Change in volume per atom and gap between filled and empty levels for a set of indium-doped crystals that contain arsenic

In this table, 17 indium-doped crystals that contain arsenic appear with their change in volume per atom and gap between filled and empty levels. None of the numbers were measured. All were calculated with r2SCAN in VASP.

```
crystal      crystal structure                      defect  change in volume (%)  gap between filled and empty levels (eV)
SrCd2As2                 P-3m1  In-doped, cell of 30 atoms                  1.08                                      0.00
MgGeAs2                  I-42d  In-doped, cell of 32 atoms                  1.50                                      0.00
ZnBeSi2As4                 I-4  In-doped, cell of 32 atoms                  1.47                                      0.00
CdAs2                   I4_122  In-doped, cell of 24 atoms                  1.23                                      0.00
Li4Zn4As3P               P-43m  In-doped, cell of 24 atoms                  4.47                                      0.00
MgSnAsP             I2_12_12_1  In-doped, cell of 32 atoms                  0.06                                      0.00
Li2Mg2BiAs               P-4m2  In-doped, cell of 24 atoms                  2.10                                      0.00
GaAs                      Pa-3  In-doped, cell of 32 atoms                  1.40                                      0.02
Ga6SbAs5                  P3m1  In-doped, cell of 36 atoms                  1.40                                      0.02
Al5B2As5P2                 R3m  In-doped, cell of 42 atoms                  1.13                                      0.39
AlGa2As3                P6_3mc  In-doped, cell of 36 atoms                  1.26                                      1.12
Al4GaSb2As3               Imm2  In-doped, cell of 30 atoms                  1.35                                      1.14
BAs                zinc blende  In-doped, cell of 54 atoms                  3.47                                      1.19
AlGaAsP                   P3m1  In-doped, cell of 32 atoms                  1.49                                      1.40
Al3Ga2As5                  R3m  In-doped, cell of 30 atoms                  1.49                                      1.44
Al2GaAs3                  Imm2  In-doped, cell of 30 atoms                  1.42                                      1.79
AlAs               zinc blende  In-doped, cell of 32 atoms                  1.33                                      1.80
```

Sorting the entries by change in volume per atom does not put them in any recognisable order of gap between filled and empty levels. Similar change in volume per atom (1.40 % for In-doped GaAs, 1.42 % for In-doped Al2GaAs3) goes here with a clearly different gap between filled and empty levels (0.02 eV and 1.79 eV).